## Exercise: minimum direct gap and ionisation energy across films that contain caesium

Consider 7 films that contain caesium. For each of them, minimum direct gap and ionisation energy were calculated with PBEsol, using VASP 6.6.1, and the results are collected in the table. The crystal structures used here had previously been relaxed with PBE.

| crystal | crystal structure | film | minimum direct gap (eV) | ionisation energy (eV) |
|---|---|---|---|---|
| CsH(110) | CsCl type | 5.4 Å | 2.650 | 2.86 |
| CsAu(110) | CsCl type | 12.4 Å | 1.431 | 3.84 |
| CsTlBrCl(110) | P4mm | 6.9 Å | 3.591 | 5.27 |
| Cs2BrCl(10-10) | R-3m | 5.9 Å | 3.963 | 5.39 |
| CsCl(110) | rock salt | 22.5 Å | 4.190 | 5.48 |
| Cs2SnI6(111) | Fm-3m | 7.0 Å | 0.672 | 5.80 |
| Cs2TeCl6(111) | Fm-3m | 6.2 Å | 3.032 | 6.13 |

Reading down the column, CsCl(110) has the largest minimum direct gap, 4.190 eV, and Cs2SnI6(111) the smallest, 0.672 eV. Plotted against each other, ionisation energy and minimum direct gap would show no clear trend in this table.